### Results for crystals that contain hydrogen: band gaps

For 12 crystals that contain hydrogen, the table lists band gaps. These are calculated values, obtained with HSE06 in VASP 6.6.1. I should mention that the crystal structures were relaxed beforehand with r2SCAN, not with the method used here. Just to be clear, the mean atomic masses are not computed results but are simply derived from the formulae. It is worth keeping in mind that some of these crystals exist only on paper, and calculations of this sort don't reveal which can be made.

\begin{tabular}{lrrr}
\hline
crystal & structure & mean atomic mass (u) & band gap (eV) \\
\hline
GaH3NF3 & Aem2 & 18.0 & 7.59 \\
NaH & rock salt & 12.0 & 4.90 \\
MgH2 & rutile & 8.8 & 4.84 \\
Zn4AsPH2O10 & P1 & 29.4 & 4.78 \\
Ca2H3NO6 & P-62m & 16.1 & 4.69 \\
MgH2 & Pa-3 & 8.8 & 3.60 \\
TaNbH2O6 & R-3 & 37.2 & 3.40 \\
La2HS2F & P-6m2 & 60.3 & 2.91 \\
La2HSeSF & P-6m2 & 68.1 & 2.77 \\
HgPb2H6 & I4/mmm & 69.0 & 0.00 \\
GaSnH5 & Immm & 27.6 & 0.00 \\
Ca2HgH6 & I4/mmm & 31.9 & 0.00 \\
\hline
\end{tabular}

If you compare two crystals, the one with the higher mean atomic mass usually has the smaller band gap. Take GaH3NF3 and MgH2 (Pa-3), which do not fit: the mean atomic mass of GaH3NF3 is higher (18.0 u, against 8.8 u for MgH2 (Pa-3)), whilst its band gap is larger (7.59 eV, against 3.60 eV).